Table of density, formation energy and mean nearest-neighbour distance for crystals that contain titanium

VASP was used with PBEsol to calculate the density, formation energy and mean nearest-neighbour distance of the 10 crystals that contain titanium tabulated below.

```
crystal             density (g/cm³)  formation energy (eV/atom)  mean nearest-neighbour distance (Å)
HfTiSi (P6_3/mmc)               8.7                       -0.63                                2.656
TiBiO3 (R-3c)                   8.5                       -2.15                                2.087
HfTi3C2N2 (Pmm2)                7.6                       -1.47                                2.139
Ti2Nb3N5 (I4/mmm)               7.3                       -1.51                                2.130
Ti2Ta2Al5Ni (P4mm)              7.1                       -0.40                                2.707
Ti2WMoSi4 (Pmm2)                7.1                       -0.42                                2.599
TiNbC2 (P4/mmm)                 6.5                       -0.81                                2.187
Ti4Nb4C5 (Cm)                   6.3                       -0.72                                2.122
ScTiO3 (R3m)                    4.0                       -2.98                                1.951
Ti3NiSi8 (Cmmm)                 3.9                       -0.34                                2.488
```

Ti3NiSi8 has the highest formation energy of all entries, at -0.34 eV/atom. At the other end is ScTiO3, with -2.98 eV/atom. As a rule, though not without exception, a larger mean nearest-neighbour distance is accompanied by a higher formation energy in this set. One counter-example is HfTiSi, whose mean nearest-neighbour distance of 2.656 Å is larger than the 2.488 Å of Ti3NiSi8. Even so, its formation energy is lower, at -0.63 eV/atom compared with -0.34 eV/atom. Taking only the 3 crystals that contain silicon, the mean formation energy comes to -0.46 eV/atom. The other crystals give a mean of -1.43 eV/atom.